The band gaps given below for 9 crystals that contain hafnium were obtained from LDA calculations performed with the unnamed code. The mean atomic mass is fixed by the chemical formula and is therefore not a result of the calculations.

```
crystal,mean atomic mass (u),band gap (eV)
Cs2HfI6 (Fm-3m),133.97,1.98
Hf2Si (I4/mcm),128.35,0.00
Hf3N2 (R-3m),112.70,0.00
HfSi (zinc blende),103.29,0.00
HfN (NiAs type),96.25,0.00
Hf2N2O (Cc),80.20,2.33
HfO2 (cotunnite),70.16,3.24
HfO2 (P4_2/nmc),70.16,4.48
SrHfO3 (Cmcm),62.82,3.97
```

The 4 crystals that contain oxygen have a mean band gap of 3.51 eV, compared with 0.40 eV for the remainder. The mean atomic mass and the band gap are inversely correlated in this set: a higher mean atomic mass is mostly accompanied by a smaller band gap. A comparison of Cs2HfI6 and HfSi runs against this tendency. Cs2HfI6 has the higher mean atomic mass of the two (133.97 u against 103.29 u), while its band gap (1.98 eV) is larger than that of HfSi (0.00 eV).